Tabulated mean nearest-neighbour distance and density of crystals of space group P-3m1

Listed below are 8 crystals of space group P-3m1 together with their mean nearest-neighbour distance and density, as calculated with rev-vdW-DF2 using VASP. The mean atomic mass follows from the chemical formula, so it does not depend on the calculations.

| crystal | mean atomic mass (u) | mean nearest-neighbour distance (Å) | density (g/cm³) |
|---|---|---|---|
| HfMoN2 | 75.61 | 2.222 | 11.56 |
| PdMoTe4 | 118.80 | 2.726 | 7.79 |
| TiMoTe4 | 109.04 | 2.754 | 7.03 |
| SbTe | 124.68 | 3.045 | 6.41 |
| GeTeSe | 93.07 | 2.723 | 6.21 |
| SbSe | 100.37 | 2.873 | 5.99 |
| SbS | 76.91 | 2.762 | 5.04 |
| MgGa2H8 | 15.62 | 1.618 | 2.07 |

Of all entries, SbTe shows the largest mean nearest-neighbour distance and MgGa2H8 the smallest, with values of 3.045 Å and 1.618 Å. For most pairs of crystals, the one with the higher mean atomic mass also has the larger mean nearest-neighbour distance. The comparison of PdMoTe4 with SbSe departs from the trend: the mean atomic mass is 118.80 u for PdMoTe4 and 100.37 u for SbSe, but the mean nearest-neighbour distance is 2.726 Å and 2.873 Å, so PdMoTe4 has the smaller value.